**Crystals of space group C2/m that contain carbon: calculated formation energies**

Calculations with LDA in GPAW provided the formation energies of 10 crystals of space group C2/m that contain carbon, which are listed in the table below. Unlike the other columns, the mean atomic mass is obtained from the formula rather than from the calculations.

```
crystal    mean atomic mass (u)  formation energy (eV/atom)
BaCO3                     39.47                       -2.52
Hf2Ti3CN4                 56.86                       -1.90
Ca2MgC3N6                 18.71                       -0.97
CaMg2C3N6                 17.40                       -0.89
Nb6C5                     56.14                       -0.73
Ta5VC6                    85.65                       -0.65
Ta3WC4                    96.84                       -0.49
W6C5                     105.74                        0.03
CaC2                      21.37                        0.09
Si5C                      25.41                        0.26
```

Here the formation energy varies without clear regard to the mean atomic mass. Of all entries, Si5C shows the highest formation energy and BaCO3 the lowest, with values of 0.26 eV/atom and -2.52 eV/atom. Calculations of this kind do not show whether all of these crystals can be made, and some of them exist only on paper.